We calculated the band gap, density and birefringence of 12 crystals of space group P-3m1. The method was PBEsol, and the program was VASP 6.6.1. The mean atomic mass is given for reference. It is obtained from the formula, not from the calculations.

| crystal | band gap (eV) | density (g/cm³) | mean atomic mass (u) | birefringence, extraordinary less ordinary index |
|---|---|---|---|---|
| MgBe2P2 | 0.563 | 2.460 | 21 | 0.05 |
| YGa2InO6 | 1.893 | 6.112 | 44 | 0.00 |
| SrCa2Se3 | 1.896 | 4.177 | 67 | 0.00 |
| LaAlO3 | 2.045 | 5.695 | 43 | −0.17 |
| Sr3SeS2 | 2.099 | 4.053 | 68 | 0.00 |
| Rb2AgI3 | 2.302 | 4.654 | 110 | −0.11 |
| Rb2PtF6 | 2.577 | 5.447 | 53 | −0.04 |
| K3NaSe2O8 | 3.679 | 3.168 | 30 | 0.02 |
| CsAlMo2O8 | 3.946 | 3.705 | 40 | −0.04 |
| K2SnF6 | 5.258 | 3.718 | 35 | −0.01 |
| K2BaMgP2O8 | 5.413 | 3.900 | 31 | 0.00 |
| K3NaS2O8 | 5.480 | 2.720 | 24 | 0.01 |

The birefringence of MgBe2P2 is the highest in this set, at 0.05. At the other end, LaAlO3 has a birefringence of -0.17. Crystals with a higher birefringence tend to have a lower density. The trend is not strict. YGa2InO6 and CsAlMo2O8 run against this trend. YGa2InO6 has the higher birefringence (0.00 against -0.04). Yet its density is higher, at 6.112 g/cm³ against 3.705 g/cm³. A known tendency of PBEsol is to give band gaps that are smaller than measured values.